Calculated maximum shift of a host atom, outward shift of the neighbours and density of states near the Fermi level of point defects in crystals that contain silicon

The following table collects calculated values of the maximum shift of a host atom, outward shift of the neighbours and density of states near the Fermi level for 12 point defects in crystals that contain silicon. Each value was obtained with PBEsol, as implemented in VASP.

\begin{tabular}{lrrrrr}
\hline
crystal & crystal structure & defect & max. shift of a host atom (Å) & mean outward shift of neighbours (Å) & DOS within 0.4 eV of the Fermi level (states/eV per atom) \\
\hline
Si5Ge6C & P3m1 & Si vacancy (site 5 of 5), cell of 35 atoms & 0.501 & -0.431 & 0.2 \\
TiTaSi4 & Amm2 & Si vacancy (site 2 of 4), cell of 29 atoms & 0.273 & -0.061 & 0.3 \\
PtIrSi2 & Cm & Pt vacancy (site 3 of 3), cell of 31 atoms & 0.218 & -0.069 & 0.2 \\
LuNi2Si2 & I4/mmm & Ni vacancy, −1\% biaxial strain in the (001) plane, cell of 24 atoms & 0.200 & -0.199 & 0.6 \\
TiNbMoSi6 & P2 & Nb vacancy, cell of 35 atoms & 0.155 & -0.070 & 0.3 \\
ZrTiSi2 & P2\_1/m & Zr vacancy, cell of 31 atoms & 0.149 & -0.105 & 0.5 \\
TaNiSi & half-Heusler & Ni-on-Ta antisite, cell of 24 atoms & 0.122 & 0.068 & 0.5 \\
TiSi2 & Fddd & Si vacancy, cell of 35 atoms & 0.108 & -0.025 & 0.4 \\
Co2NiSi6 & P-3m1 & Si-on-Ni antisite, cell of 36 atoms & 0.108 & 0.104 & 0.3 \\
WSi2 & I4/mmm & W vacancy, cell of 26 atoms & 0.044 & -0.030 & 0.2 \\
Si2Ge5Sn & P3m1 & Ge-on-Si antisite (site 1 of 2), cell of 32 atoms & 0.037 & 0.036 & 0.1 \\
W2Si3Ge & P2/m & Si-on-Ge antisite, cell of 24 atoms & 0.028 & -0.022 & 0.2 \\
\hline
\end{tabular}

Crystals with a larger outward shift of the neighbours tend to have a smaller maximum shift of a host atom. The tendency does not hold for the Si vacancy in TiTaSi4 and the Zr vacancy in ZrTiSi2. Of the two, the Si vacancy in TiTaSi4 has the larger outward shift of the neighbours, at -0.061 Å compared with -0.105 Å. Its maximum shift of a host atom, however, is larger: 0.273 Å compared with 0.149 Å. The outward shift of the neighbours ranges from -0.431 Å for the Si vacancy in Si5Ge6C to 0.104 Å for the Si-on-Ni antisite in Co2NiSi6.